In this table, 8 crystals that contain lead appear with their formation energy and band gap. None of the numbers were measured. All were calculated with PBE in CP2K 2026.2.

\begin{tabular}{lrrr}
\hline
crystal & structure & formation energy (eV/atom) & band gap (eV) \\
\hline
MgZnPbN2 & P2/c & 0.10 & 0.0 \\
Ga2Pb & cubic Laves & 0.02 & 0.0 \\
ZnPb3Te4 & R-3m & -0.32 & 0.0 \\
Sr2GaIn2Pb & P3m1 & -0.40 & 0.0 \\
GePb4Te2Se3 & Cm & -0.41 & 0.4 \\
ZrPbSe3 & P4mm & -0.86 & 0.7 \\
TiPbSO2 & Amm2 & -1.77 & 1.3 \\
LuNbPb2O6 & Fm-3m & -2.22 & 2.2 \\
\hline
\end{tabular}

On the whole, band gap and formation energy move in opposite directions: where the band gap is larger, the formation energy tends to be lower.